The maximum zone-centre phonon frequency without LO shift, transverse speed of sound, Young's modulus and Poisson's ratio in this table come from MACE-MPA-0 calculations in MACE and cover 10 crystals of space group P-6m2.

| crystal | max. phonon at Γ, no LO shift (cm⁻¹) | transverse speed of sound (km/s) | Young's modulus (GPa) | Poisson's ratio |
|---|---|---|---|---|
| InAgBi2 | 125.58 | 1.00 | 25.5 | 0.40 |
| Zn3Au | 173.94 | 1.47 | 60.6 | 0.37 |
| GaNi3Bi | 235.50 | 1.80 | 85.2 | 0.37 |
| Y2Te2S | 309.17 | 1.89 | 42.5 | 0.34 |
| LiInO2 | 592.53 | 2.83 | 107.7 | 0.35 |
| Ru6WMo | 192.84 | 3.57 | 416.1 | 0.29 |
| Nb2MoCN2 | 602.13 | 3.59 | 286.3 | 0.35 |
| Y2ScAlO6 | 812.30 | 3.85 | 171.8 | 0.31 |
| Ti4CrAlN2 | 503.70 | 4.38 | 230.7 | 0.25 |
| Sc5Al3N8 | 637.33 | 4.58 | 194.9 | 0.31 |

The highest maximum zone-centre phonon frequency without LO shift in the table belongs to Y2ScAlO6 (812.30 cm⁻¹), the lowest to InAgBi2 (125.58 cm⁻¹). Sorting by maximum zone-centre phonon frequency without LO shift puts the crystals roughly, but not exactly, in order of rising transverse speed of sound. Y2Te2S does not fit the trend. Compared with Ru6WMo, its maximum zone-centre phonon frequency without LO shift is higher (309.17 cm⁻¹ against 192.84 cm⁻¹), while its transverse speed of sound is lower (1.89 km/s against 3.57 km/s). For the crystals that contain aluminium, 3 in all, the maximum zone-centre phonon frequency without LO shift averages 651.11 cm⁻¹. For the remaining ones it averages 318.81 cm⁻¹.